Results for crystals of three elements: formation energy and mean nearest-neighbour distance

Here we have 9 crystals of three elements. Their formation energy and mean nearest-neighbour distance were computed with LDA, using SIESTA 5.4.2.

```
crystal   structure  formation energy (eV/atom)  mean nearest-neighbour distance (Å)
WMo2N3        P-3m1                     -0.9919                                2.150
Bi8Se3S        P3m1                     -0.1928                                2.995
Si2GeC2         R3m                      0.5726                                1.954
AlAuBr4        R-3m                     -0.7186                                2.692
ZnSnN2          R3m                     -0.2486                                2.027
CoNi3Si8     P4/mmm                     -0.5199                                2.292
Cu2AuBr3       P3m1                     -0.3249                                2.369
Sn4Te3Se       R-3m                     -0.3426                                3.080
ZnGeN2         P3m1                     -0.5022                                1.868
```

For the formation energy, the extremes are Si2GeC2 (0.5726 eV/atom) and WMo2N3 (-0.9919 eV/atom). The mean nearest-neighbour distance and the formation energy appear to vary independently across this table.